This page collects the band gaps of 14 crystals of four elements, as calculated with SCAN in VASP 6.6.1. The crystal structures were relaxed beforehand with PBEsol. Unlike the other columns, the mean atomic mass comes straight from the formula rather than from the calculations.

| crystal | structure | band gap (eV) | mean atomic mass (u) |
|---|---|---|---|
| InAgAuPd3 | P3m1 | 0.000 | 123.15 |
| Ti2Pt2SiGe | P-4m2 | 1.136 | 97.77 |
| HfVWC2 | R3m | 0.000 | 87.46 |
| K2GaTlBr6 | Fm-3m | 1.505 | 83.17 |
| ReMoAs2P2 | Cm | 0.000 | 82.33 |
| AlGaIn2As4 | Pmm2 | 0.582 | 78.25 |
| HfTi2Pb3O9 | Pmm2 | 2.435 | 69.32 |
| YNbPb2O6 | Fm-3m | 2.571 | 69.22 |
| LiAgP2Se6 | C2 | 0.871 | 65.06 |
| MnFe3Co2Ni6 | Pm | 0.000 | 57.71 |
| BaSrZr2O6 | Amm2 | 3.839 | 50.34 |
| LaAl2PbO6 | R32 | 0.000 | 49.61 |
| Ti4AlCdC2 | P-6m2 | 0.000 | 44.36 |
| Sc2ZnSnO6 | P-6m2 | 0.591 | 37.00 |

The table shows no clear relationship between the band gap and the mean atomic mass. The 5 crystals that contain oxygen have a mean band gap of 1.887 eV, compared with 0.455 eV for the rest. AlGaIn2As4 and Sc2ZnSnO6 have almost the same band gap (0.582 eV and 0.591 eV), but their mean atomic mass differs clearly: 78.25 u against 37.00 u.